The table below holds the formation energy, volume per atom and density of states near the Fermi level for 13 crystals of two elements. All values are computed with optB86b-vdW in VASP.

| crystal | formation energy (eV/atom) | volume per atom (Å³) | DOS within 0.2 eV of the Fermi level (states/eV per atom) |
|---|---|---|---|
| NbN (NiAs type) | -1.255 | 10.61 | 0.2 |
| ZrAl3 (I4/mmm) | -0.504 | 17.31 | 0.3 |
| ZrZn (CsCl type) | -0.300 | 18.20 | 0.3 |
| InS (NiAs type) | -0.507 | 22.57 | 0.3 |
| In3Pb (Cmmm) | -0.002 | 27.72 | 0.4 |
| AlMo (Cmme) | 0.006 | 15.59 | 0.6 |
| TcO2 (P4_2/mnm) | -1.624 | 10.61 | 0.6 |
| Pt3Re (I4/mmm) | -0.049 | 15.06 | 0.7 |
| Pt3Mo (I4/mmm) | -0.285 | 15.23 | 0.8 |
| AlRh7 (Fm-3m) | -0.264 | 13.70 | 1.0 |
| CoCu (WC type) | 0.158 | 11.17 | 1.1 |
| LiTa3 (Pm-3n) | 0.446 | 16.98 | 1.2 |
| Ti3W5 (Im-3m) | -0.005 | 15.73 | 1.3 |

Although ZrAl3 (17.31 Å³) and LiTa3 (16.98 Å³) are close in volume per atom, their density of states near the Fermi level differs clearly, with 0.3 states/eV per atom for ZrAl3 against 1.2 states/eV per atom for LiTa3. In this table I see no clear relation between the volume per atom and the density of states near the Fermi level.